Listed here are 7 crystals that contain chlorine together with their density of states near the Fermi level and net spin moment per atom, each value having been calculated at the LDA level in SIESTA. All calculations start from geometries that had been relaxed with rev-vdW-DF2.

| crystal | structure | DOS within 0.2 eV of the Fermi level (states/eV per atom) | net moment per atom (μB) |
|---|---|---|---|
| CuCl2 | C2/m | 0.975 | 0.0 |
| CrNiBr3Cl3 | R3 | 0.817 | 0.2 |
| CoSnCl6 | R3 | 0.803 | 0.4 |
| CrRuBr3Cl3 | R3 | 0.770 | 0.3 |
| TiCl3 | R-3 | 0.660 | 0.2 |
| MnCrBr3Cl3 | R3 | 0.648 | 0.1 |
| MnBeSbCl | Cm | 0.160 | 0.0 |

The values of the net spin moment per atom and the density of states near the Fermi level vary independently of each other in this table, as far as can be seen.